Comparing surface energy and mean nearest-neighbour distance across films that contain ruthenium

For 11 films that contain ruthenium, we compute the surface energy and mean nearest-neighbour distance with PET-OMat-S, using UPET, and collect the results in the table below.

```
crystal,crystal structure,film,surface energy (J/m²),mean nearest-neighbour distance (Å)
RuWO4(100),P-42_1m,9.5 Å,1.50,1.939
TaRuN(100),P4/nmm,6.0 Å,2.56,2.108
VRuSi(110),half-Heusler,4.0 Å,1.84,2.344
TiRuTe(110),half-Heusler,4.3 Å,1.16,2.393
Ru2SiGe(001),P2_1,9.5 Å,2.02,2.406
RuAs2(100),Pnnm,8.2 Å,1.79,2.408
RuMo(11-20),WC type,4.1 Å,2.50,2.525
Al3Cu3Ru4(100),C2/m,14.5 Å,1.38,2.528
Al3Ru2(001),I4/mmm,14.4 Å,1.16,2.545
TiNbRu2(110),Heusler,8.7 Å,2.07,2.628
HfRu(110),CsCl type,6.8 Å,2.21,2.751
```

The largest mean nearest-neighbour distance we find is that of HfRu(110), 2.751 Å, and the smallest mean nearest-neighbour distance is that of RuWO4(100), 1.939 Å. The surface energy does not follow the mean nearest-neighbour distance in any clear way here. TiRuTe(110) and Ru2SiGe(001) have nearly the same mean nearest-neighbour distance (2.393 Å and 2.406 Å), but their surface energies differ clearly (1.16 J/m² and 2.02 J/m²).